For 8 sheets that contain magnesium, the table gives the band gap and layer spacing as PBE+D3(BJ) calculations in VASP yield them.

```
crystal                 form  band gap (eV)  layer spacing (Å)
MgSe3N              2 layers            0.0             6.3811
Mg2SnBr6            2 layers            2.8             6.3647
Mg2H2O3             2 layers            2.8             7.2666
MgBr2               4 layers            4.6             6.2637
MgI2      parallel, I over I            3.5             7.5178
MgHgI4              2 layers            1.8             6.3734
Mg4H2O5             2 layers            2.6            11.9159
MgZnAsCl            3 layers            0.0             6.6375
```

In this set, the band gap does not follow the layer spacing in any recognizable way. MgBr2 and MgHgI4 have nearly the same layer spacing, 6.2637 Å and 6.3734 Å, but their band gap differs clearly: 4.6 eV against 1.8 eV.